Elastic constant C33, mean nearest-neighbour distance, elastic constant C13 and Young's modulus of crystals that contain silicon

The table below holds 13 crystals that contain silicon. Its columns give the elastic constant C33, mean nearest-neighbour distance, elastic constant C13 and Young's modulus. The values come from calculations with PET-MAD-S 1.6 in UPET 0.3.1.

```
crystal     structure  C33 (GPa)  mean nearest-neighbour distance (Å)  C13 (GPa)  Young's modulus (GPa)
Si5Ge6C          P3m1      207.5                               2.2915       36.7                  130.3
Si2Ge3Sn2C        R3m      159.4                               2.2964       37.6                  105.9
Ta2Si3Ge         P4mm      349.6                               2.6654       81.3                  302.3
SiSn            P-3m1      122.5                               2.5528       35.7                   66.8
SiSnPb           P3m1       82.2                               2.6978       35.0                   47.4
BaAlSi          P-6m2       92.8                               2.8523       24.6                   98.2
Si4Ge2SnC3        R3m      266.4                               2.0189       77.1                  157.3
Si3Pb3N8           R3      305.5                               1.8283      112.1                  125.6
HfSi4PbN8         R3m      199.8                               1.8689       84.7                  243.3
Si6SnC7           R3m      484.9                               1.8969       59.0                  365.7
Si4GeC5           I-4      352.5                               1.8957      123.5                  398.9
Nb4Si2CN        P-3m1      358.0                               2.3185      173.4                  270.9
SiGe             R-3m      155.4                               2.3744       39.0                  118.3
```

Crystals with a higher elastic constant C33 mostly have a higher Young's modulus as well. This is a tendency, not a strict rule. Compare Si3Pb3N8 with HfSi4PbN8. The elastic constant C33 of Si3Pb3N8 is higher, 305.5 GPa against 199.8 GPa. But the Young's modulus of Si3Pb3N8 is lower, 125.6 GPa against 243.3 GPa. Of all crystals in the table, Si4GeC5 has the highest Young's modulus, at 398.9 GPa. The lowest Young's modulus belongs to SiSnPb, at 47.4 GPa.

The calculations treat all these crystals alike. They do not reveal whether each can be made. Some exist only on paper.